Properties of crystals that contain nickel: net spin moments per atom

Listed here are net spin moments per atom for 6 crystals that contain nickel. The values were obtained from calculations with PBEsol+U in FLEUR MaX-R8.1. All structures had previously been relaxed using PBE. The mean atomic mass was obtained from the formula, not from the calculations.

| crystal | mean atomic mass (u) | net moment per atom (μB) |
|---|---|---|
| RbNiF3 (cubic perovskite) | 40.2 | 0.000 |
| NiO (R-3m) | 37.3 | 0.000 |
| KNiF3 (cubic perovskite) | 31.0 | 0.000 |
| CoNiF4 (Cmmm) | 32.3 | 0.167 |
| Na2TiNiO4 (P2/m) | 27.1 | 0.250 |
| MnNiCl4 (Cmmm) | 42.6 | 0.500 |

No clear relation between the mean atomic mass and the net spin moment per atom is seen in this table. Among the listed crystals, 3 contain fluorine. Their mean net spin moment per atom is 0.056 μB, compared with 0.250 μB for the rest.